## Table of density of states near the Fermi level and substitution energy for point defects in crystals that contain aluminium

Each of the 11 point defects in crystals that contain aluminium in the table was calculated with r2SCAN in VASP 6.6.1, and the columns give the resulting density of states near the Fermi level and substitution energy.

| crystal | crystal structure | defect | DOS within 0.4 eV of the Fermi level (states/eV per atom) | substitution energy (eV) |
|---|---|---|---|---|
| Al3Cu2 | P-3m1 | In-doped, cell of 30 atoms | 0.27 | 2.752 |
| Ti3Mn8Al | P3m1 | Zr-doped, cell of 36 atoms | 1.06 | 0.411 |
| TiV3Al2C2 | P3m1 | Cd-doped, cell of 32 atoms | 0.49 | 1.178 |
| CaAl8Au4Si | P4mm | Pt-doped, cell of 28 atoms | 0.28 | -1.166 |
| SrAl2GaSi | P-3m1 | Au-doped, cell of 40 atoms | 0.31 | -0.687 |
| Li5Al4 | C2/m | Ge-doped, cell of 72 atoms | 0.14 | -0.401 |
| TiAl2 | I4_1/amd | V-doped, cell of 24 atoms | 0.46 | 0.750 |
| Al3Pt2 | P-3m1 | In-doped, cell of 30 atoms | 0.18 | 1.131 |
| BaAl9Fe2 | P6/mmm | Co-doped, cell of 24 atoms | 0.49 | -1.003 |
| AlNi | CsCl type | Mn-doped, cell of 32 atoms | 0.48 | 1.427 |
| Al2Cu | antifluorite | Sn-doped, cell of 24 atoms | 0.26 | 0.602 |

- The density of states near the Fermi level ranges from 0.14 states/eV per atom for Ge-doped Li5Al4 to 1.06 states/eV per atom for Zr-doped Ti3Mn8Al.
- Across the table, knowing the substitution energy of a crystal says little about its density of states near the Fermi level.
- The 3 crystals that contain titanium have a mean density of states near the Fermi level of 0.67 states/eV per atom, the others a mean of 0.30 states/eV per atom.

Each defect is neutral, and its energy is defined by exchange of atoms with the pure elements.